The surface energy, electron affinity, ionisation energy and band gap in this table belong to 10 films with (110) faces and result from calculations with PBEsol in Quantum ESPRESSO.

```
crystal,crystal structure,film,surface energy (J/m²),electron affinity (eV),ionisation energy (eV),band gap (eV)
RbNaF2(110),P4/mmm,5.3 Å,0.098,1.016,5.5,4.496
K2PtCl6(110),Fm-3m,3.4 Å,0.128,4.501,6.8,2.263
ZnSe(110),zinc blende,15.9 Å,0.415,4.066,5.7,1.585
BiVO4(110),I4_1/amd,5.2 Å,0.476,4.520,7.8,3.236
In3As2P(110),C222_1,5.7 Å,0.638,3.547,4.8,1.209
TiO2(110),rutile,9.8 Å,0.851,6.003,7.4,1.432
In2O3(110),C2/m,6.4 Å,0.895,5.474,6.8,1.307
YScInN3(110),I4mm,9.3 Å,0.965,2.848,3.7,0.887
Ba2YTaO6(110),Fm-3m,6.0 Å,1.313,2.736,5.1,2.315
TiC(110),zinc blende,6.7 Å,2.066,3.453,3.8,0.349
```

You can see a tendency for the ionisation energy to be higher where the electron affinity is larger. The tendency breaks for TiC(110) and RbNaF2(110). With 3.453 eV against 1.016 eV, the electron affinity of TiC(110) is larger, yet its ionisation energy (3.8 eV) is lower than that of RbNaF2(110) (5.5 eV). The mean electron affinity is 4.683 eV for the 4 crystals that contain oxygen and 3.239 eV for the rest. The electron affinity ranges from 1.016 eV for RbNaF2(110) up to 6.003 eV for TiO2(110).